This table gives the band gap and formation energy of 17 crystals that contain hafnium, as obtained from PBEsol calculations carried out in CP2K.

```
crystal       structure  band gap (eV)  formation energy (eV/atom)
HfGeO4             Amm2           4.36                      −2.437
La2Hf2O7         Cmc2_1           4.14                      −3.624
La4ZrHf2O12         R-3           4.10                      −3.573
HfO2             rutile           3.97                      −3.677
ZrHfO4             Cmmm           3.56                      −3.555
HfIn2SiO7            Cm           2.65                      −2.400
Zr2HfTiO8          C2/m           2.44                      −3.398
HfTiPb2O6          I4mm           2.16                      −2.545
HfGe2SnO8          Cmm2           1.40                      −2.070
ZrHfSi2C4            Cm           0.50                      −0.073
ZrHfTi4N6          C2/m           0.00                      −2.002
HfMn            WC type           0.00                       0.358
Zr2Hf3SnO2           C2           0.00                      −1.420
Zr2HfTi2NbN6       Amm2           0.00                      −1.821
Hf3PbSe8           Cmmm           0.00                      −0.863
HfCo6Si6         P6/mmm           0.00                      −0.606
Hf6Al2CN           C2/m           0.00                      −0.889
```

In most cases, a larger band gap goes together with a lower formation energy. The trend does not hold for ZrHfSi2C4 and ZrHfTi4N6. Although ZrHfSi2C4 has the larger band gap of the two (0.50 eV against 0.00 eV), its formation energy is higher than that of ZrHfTi4N6 (−0.073 eV/atom against −2.002 eV/atom). The 10 crystals that contain oxygen have a mean band gap of 2.88 eV, compared with 0.07 eV for the remaining crystals.